# Density and formation energy across a set of crystals of space group P-3m1

For 10 crystals of space group P-3m1, we collect here the density and formation energy as calculated with vdW-DF3-opt2 using Quantum ESPRESSO.

```json
[
  {"crystal": "BaCaLi2As2", "density (g/cm³)": 4.08, "formation energy (eV/atom)": -1.0868},
  {"crystal": "BaCaLi2Sb2", "density (g/cm³)": 4.40, "formation energy (eV/atom)": -1.0081},
  {"crystal": "Ti3C2", "density (g/cm³)": 4.68, "formation energy (eV/atom)": -0.8316},
  {"crystal": "BaCaLi2Bi2", "density (g/cm³)": 5.85, "formation energy (eV/atom)": -0.8925},
  {"crystal": "Sn3Te2Se", "density (g/cm³)": 6.28, "formation energy (eV/atom)": -0.3618},
  {"crystal": "Zr3C2", "density (g/cm³)": 6.40, "formation energy (eV/atom)": -0.8273},
  {"crystal": "Cd3Te2Se", "density (g/cm³)": 7.14, "formation energy (eV/atom)": -0.3283},
  {"crystal": "Nb3C2", "density (g/cm³)": 7.77, "formation energy (eV/atom)": -0.5802},
  {"crystal": "Pb3Te2Se", "density (g/cm³)": 8.12, "formation energy (eV/atom)": -0.4487},
  {"crystal": "Ta3C2", "density (g/cm³)": 14.76, "formation energy (eV/atom)": -0.6019}
]
```

The highest density in the table belongs to Ta3C2 (14.76 g/cm³), and the lowest to BaCaLi2As2 (4.08 g/cm³). The formation energy and the density tend to rise together, with a higher formation energy generally accompanied by a higher density. Sn3Te2Se does not fit this tendency: its formation energy is higher than that of Ta3C2 (-0.3618 eV/atom against -0.6019 eV/atom), yet its density is lower (6.28 g/cm³ against 14.76 g/cm³). When a single element is replaced by the next heavier member of its group, the density increases each time (BaCaLi2As2 4.08 g/cm³, BaCaLi2Sb2 4.40 g/cm³, BaCaLi2Bi2 5.85 g/cm³). Whether each of these crystals can be made is not something calculations like these reveal. Some of them exist only on paper.